Debye temperature and shear modulus of crystals that contain tantalum

This table contains calculated values of the Debye temperature and shear modulus for 12 crystals that contain tantalum. The calculations were made with PBEsol in Quantum ESPRESSO 7.5.

| crystal | structure | elastic Debye temperature (K) | shear modulus (GPa) |
|---|---|---|---|
| Zr2TaC2N | P-3m1 | 652.0 | 191.3 |
| TaVN2 | P-6m2 | 737.6 | 255.6 |
| TaAlRu2 | Heusler | 471.9 | 142.2 |
| Ta2NbB6 | R-3m | 723.3 | 222.2 |
| TaAl6W | Cmmm | 492.6 | 98.6 |
| TaN | NiAs type | 581.1 | 229.5 |
| RbK2TaO8 | I-4 | 252.6 | 15.2 |
| TaAu | P4/mmm | 273.9 | 82.2 |
| YScTa2O8 | P2 | 381.5 | 49.1 |
| Ta2AlRhO8 | Imm2 | 548.1 | 105.8 |
| TaNbIn2O8 | P2 | 444.3 | 67.5 |
| Zr2TiTaN4 | P4/mmm | 652.0 | 170.0 |

The Debye temperature ranges from 252.6 K for RbK2TaO8 to 737.6 K for TaVN2. Where the Debye temperature is higher, the shear modulus is usually higher too.

An exception is Zr2TaC2N: its Debye temperature is higher than that of TaN (652.0 K against 581.1 K), yet its shear modulus is lower (191.3 GPa against 229.5 GPa). The mean Debye temperature is 655.7 K for the 4 crystals that contain nitrogen and 448.5 K for all others in the table.